**Calculated minimum direct gaps of crystals with the zinc-blende structure**

For 13 crystals with the zinc-blende structure we ran G0W0@PBE calculations in ABINIT. The table shows the resulting minimum direct gaps. Before running these calculations, we relaxed all structures with r2SCAN. We list the mean atomic mass for reference. It is obtained from the formula alone.

| crystal | minimum direct gap (eV) | mean atomic mass (u) |
|---|---|---|
| CuBr | 1.0 | 71.7 |
| InP | 1.2 | 72.9 |
| CuCl | 1.3 | 49.5 |
| ZnTe | 1.9 | 96.5 |
| CdS | 2.0 | 72.2 |
| SiGe | 2.3 | 50.4 |
| AlAs | 2.7 | 51.0 |
| BSb | 3.2 | 66.3 |
| AlP | 4.1 | 29.0 |
| BAs | 4.1 | 42.9 |
| BeSe | 5.6 | 44.0 |
| BeS | 7.3 | 20.5 |
| BN | 11.0 | 12.4 |

Crystals with a larger minimum direct gap tend to have a lower mean atomic mass, though not in every case. Not every pair follows this. For ZnTe the minimum direct gap is 1.9 eV and the mean atomic mass is 96.5 u. For CuBr they are 1.0 eV and 71.7 u. So the larger minimum direct gap here comes with the higher mean atomic mass.